# Elastic constant C44, band gap and elastic constant C12 of crystals with the antifluorite structure

The table lists 10 crystals with the antifluorite structure with their elastic constant C44, band gap and elastic constant C12. Every value comes from my LDA calculations in GPAW 26.7.0.

```
crystal,C44 (GPa),band gap (eV),C12 (GPa)
K2Te,7,2.159,11.78
K2Se,9,2.097,13.75
Na2Se,17,2.034,17.90
K2O,11,2.022,19.72
Li2Se,30,2.752,21.45
Be2Ge,77,0.000,79.69
Ag2Se,1,0.000,85.58
Al2Pt,48,0.000,121.04
Cu2Ge,32,0.000,122.61
Co2P,101,0.000,153.04
```

As far as I can see, elastic constant C12 tends to drop as band gap rises in this set. Compare Li2Se with K2Se. The band gap of Li2Se is 2.752 eV, that of K2Se 2.097 eV, but the elastic constant C12 of Li2Se, 21.45 GPa, is higher than that of K2Se, 13.75 GPa. The 3 crystals that contain potassium have a mean band gap of 2.093 eV. For the others it is 0.684 eV.

I would expect the measured band gaps to be larger, since LDA usually underestimates them.